VASP calculations with r2SCAN give the band gap on the k-point mesh and net spin moment per atom of the 10 crystals that contain hafnium listed here. Before these calculations, each structure was relaxed with PBE+U. Gaps under 0.1 eV are given as zero.

```
crystal            gap on the k-point mesh (eV)  net moment per atom (μB)
KHfCoF7 (Cmcm)                              1.7                      0.30
HfCrF7 (P2_1)                               2.4                      0.33
Y4Hf3MnO14 (R-3m)                           2.5                      0.14
HfTlFeF7 (Cmcm)                             1.3                      0.40
RbHfCoF7 (Cmcm)                             1.7                      0.30
RbHfFeF7 (Cmcm)                             1.3                      0.40
Sr2HfVO6 (P-1)                              0.4                      0.00
Ba4HfV3O12 (Cmmm)                           0.0                      0.15
CsHfCoF7 (Cmcm)                             1.6                      0.30
KHfFeF7 (Cmcm)                              1.1                      0.40
```

The 3 crystals that contain oxygen have a mean net spin moment per atom of 0.10 μB, against 0.35 μB for the rest. Across the table, the net spin moment per atom gives little indication of the band gap on the k-point mesh.